### Crystals of space group Fm-3m that contain ruthenium: calculated mean nearest-neighbour distance and maximum zone-centre phonon frequency without LO shift

Calculated values of mean nearest-neighbour distance and maximum zone-centre phonon frequency without LO shift are given below for 14 crystals of space group Fm-3m that contain ruthenium. All were obtained with PET-OMat-S in UPET 0.3.1.

```
crystal    mean nearest-neighbour distance (Å)  max. phonon at Γ, no LO shift (cm⁻¹)
GaRu3                                    2.642                                 199.1
Cu3Ru                                    2.534                                 218.1
Ru3Si                                    2.608                                 228.7
BaSrRu2O6                                2.172                                 618.0
SrRu2SnO6                                2.148                                 654.0
SrRu2PbO6                                2.155                                 656.6
Sr2RuBiO6                                2.193                                 702.5
SrCaRu2O6                                2.135                                 704.9
SrFeRu2O6                                2.124                                 713.9
CaRu2GeO6                                2.118                                 724.1
Ba2TaRuO6                                2.196                                 738.4
AlRuBi2O6                                2.070                                 744.8
TaRuPb2O6                                2.174                                 767.2
Y2AlRuO6                                 2.024                                 867.2
```

On the whole, the mean nearest-neighbour distance is smaller where the maximum zone-centre phonon frequency without LO shift is higher, although the tendency is not strict. One departure from this is found for Ba2TaRuO6 compared with SrRu2SnO6. The maximum zone-centre phonon frequency without LO shift is higher for Ba2TaRuO6 (738.4 cm⁻¹ against 654.0 cm⁻¹), but the mean nearest-neighbour distance is larger (2.196 Å against 2.148 Å). Of the crystals listed, GaRu3 has the largest mean nearest-neighbour distance, at 2.642 Å, and Y2AlRuO6 the smallest, at 2.024 Å.